**Crystals that contain antimony and their mean nearest-neighbour distance, elastic constant C11 and elastic constant C44**

The table lists mean nearest-neighbour distance, elastic constant C11 and elastic constant C44 for 6 crystals that contain antimony. All values were calculated with LDA in SIESTA.

| crystal | structure | mean nearest-neighbour distance (Å) | C11 (GPa) | C44 (GPa) |
|---|---|---|---|---|
| Li2CuSb | F-43m | 2.6834 | 93.9 | 73 |
| GaInSb2 | P4/mmm | 2.9294 | 89.5 | 8 |
| YSb | rock salt | 3.0330 | 180.2 | 25 |
| Mn2FeSb | F-43m | 2.5339 | 294.3 | 124 |
| Zn3Sb | Cu3Au type | 2.8824 | 82.2 | 9 |
| In2BiSb | P-4m2 | 2.8361 | 69.9 | 23 |

On the whole, mean nearest-neighbour distance runs against elastic constant C44: where the elastic constant C44 is higher, the mean nearest-neighbour distance tends to be smaller. The trend does not hold for YSb and Zn3Sb. Although the elastic constant C44 of YSb is higher (25 GPa versus 9 GPa), its mean nearest-neighbour distance is larger (3.0330 Å versus 2.8824 Å). The largest mean nearest-neighbour distance in the table belongs to YSb, at 3.0330 Å, and the smallest to Mn2FeSb, at 2.5339 Å.